### Table of band gap, electron affinity and ionisation energy: films with (110) faces

Using GPAW 26.7.0 at the RPBE level, I obtained the band gap, electron affinity and ionisation energy of 16 films with (110) faces, as listed below. All structures were first relaxed with PBE, and I used them as they were.

```
crystal        crystal structure                     film  band gap (eV)  electron affinity (eV)  ionisation energy (eV)
SiCO4(110)                C222_1                   13.5 Å          3.126                     4.9                    8.06
ZrSnSe4(110)                Imma                    5.4 Å          0.678                     4.7                    5.37
Mg5Zn2O7(110)                  –  10 Å, Zn at the surface          1.196                     4.3                    5.47
AlAs(110)            zinc blende                   10.1 Å          0.861                     4.3                    5.12
BN(110)              zinc blende                    6.4 Å          2.273                     4.1                    6.41
ZrTiO4(110)               Pmc2_1                    7.2 Å          3.313                     4.0                    7.30
AlCuTe2(110)               I-42d                   10.8 Å          0.988                     4.0                    4.96
Si(110)                     Ia-3          9.4 Å, H-capped          0.549                     3.9                    4.47
HgSe(110)            zinc blende                    4.4 Å          1.343                     3.9                    5.22
SiGeO4(110)               C222_1                   15.2 Å          4.240                     3.6                    7.85
ZnS(110)             zinc blende                    5.8 Å          2.566                     3.4                    5.99
SiSn(110)            zinc blende          8.6 Å, H-capped          1.315                     3.2                    4.49
NaAgO(110)          half-Heusler                    8.1 Å          0.155                     3.2                    3.31
SiC(110)             zinc blende          9.3 Å, H-capped          2.102                     2.8                    4.94
BeS(110)             zinc blende                   12.1 Å          4.444                     1.9                    6.39
CsKF2(110)                P4/mmm                    5.8 Å          4.133                     0.9                    5.02
```

The ionisation energy is highest for SiCO4(110), with 8.06 eV, and lowest for NaAgO(110), with 3.31 eV. In most cases, the crystal with the larger band gap also has the higher ionisation energy. One counterexample is SiC(110) compared with ZrSnSe4(110). Its band gap is larger (2.102 eV versus 0.678 eV), while its ionisation energy is lower (4.94 eV versus 5.37 eV). Likewise, BeS(110) has a larger band gap than SiCO4(110) (4.444 eV against 3.126 eV), but I find its ionisation energy to be lower: 6.39 eV against 8.06 eV.